### Elastic constant C11, longitudinal speed of sound and Debye temperature for a set of crystals of three elements

We consider 14 crystals of three elements. Their elastic constant C11, longitudinal speed of sound and Debye temperature, given in the table, are results of HSE06 calculations carried out in the unnamed code. The mean atomic mass in the table is not a result of the calculations. It follows directly from the chemical formula.

| crystal | structure | C11 (GPa) | longitudinal speed of sound (km/s) | elastic Debye temperature (K) | mean atomic mass (u) |
|---|---|---|---|---|---|
| AlRu3W2 | P4/mmm | 436.8 | 5.79 | 415.9 | 116 |
| Ti7TaC4 | R3m | 304.6 | 6.67 | 501.4 | 47 |
| ZrNbC2 | P-3m1 | 560.9 | 8.85 | 782.7 | 52 |
| TiCo2Si2 | I4/mmm | 330.2 | 7.68 | 614.0 | 44 |
| ZrTiC2 | P-3m1 | 493.2 | 9.14 | 810.4 | 41 |
| Sc3CuO | Pm-3m | 209.5 | 7.06 | 559.5 | 43 |
| Mg2Sc6O | Fm-3m | 103.0 | 6.55 | 472.2 | 37 |
| NbWMo2 | F-43m | 493.0 | 5.94 | 411.6 | 117 |
| NbAl5Co4 | P4/mmm | 371.7 | 7.63 | 657.8 | 46 |
| Y3Zn2Au | P4/mmm | 104.3 | 4.09 | 266.9 | 99 |
| CaSiO3 | cubic perovskite | 391.2 | 10.52 | 998.0 | 23 |
| MgMnF6 | Fm-3m | 196.3 | 6.90 | 529.1 | 24 |
| PtRhSi | half-Heusler | 456.2 | 5.34 | 360.3 | 109 |
| Ta6RhIr | Pm-3 | 515.5 | 5.06 | 364.4 | 173 |

On the whole, crystals with a higher Debye temperature also have a higher longitudinal speed of sound. Consider, as a counterexample, AlRu3W2 and NbWMo2. The Debye temperature is 415.9 K for AlRu3W2 and 411.6 K for NbWMo2, whereas the longitudinal speed of sound is 5.79 km/s and 5.94 km/s, so the longitudinal speed of sound of AlRu3W2 is lower despite its higher Debye temperature. The 3 crystals that contain carbon have a mean Debye temperature of 698.2 K, the others one of 513.6 K.